This table gives calculated distance to the site's neighbours and change in volume per atom for 11 point defects in crystals that contain nickel. The method is PBEsol, and the program is VASP.

| crystal | crystal structure | defect | mean distance to neighbours (Å) | change in volume (%) |
|---|---|---|---|---|
| CoNiB2 | Amm2 | 12.5% C | 1.67 | −0.31 |
| Mn2NiPdSb2 | R3m | 12.5% V, +2% biaxial strain in the (0001) plane | 2.57 | −0.08 |
| Co3NiSi8 | Pm-3m | Zn-doped, cell of 24 atoms | 2.38 | 0.93 |
| Al4Ni3Cu | P4/mmm | Pd-doped, cell of 32 atoms | 2.58 | 1.35 |
| FeCoNiPt | Pmmm | 25% Al | 2.61 | 1.50 |
| FeCoNiPd | Pmmm | 12.5% Ag | 2.63 | 1.50 |
| NiCu2 | fluorite | Mn-doped, cell of 24 atoms | 2.42 | 1.61 |
| Zn6Ni5Au | Pmmm | Pd-doped, cell of 24 atoms | 2.61 | 1.72 |
| Mg3Ni20B6 | Fm-3m | Pt-doped, cell of 29 atoms | 2.16 | 2.03 |
| NiSi2 | fluorite | Mg-doped, cell of 48 atoms | 2.53 | 2.94 |
| NiO | R-3m | Sb-doped, cell of 28 atoms | 2.26 | 5.04 |

Of all entries, Sb-doped NiO shows the largest change in volume per atom and CoNiB2 with 12.5% C the smallest change in volume per atom. For these crystals, the distance to the site's neighbours and the change in volume per atom appear unrelated.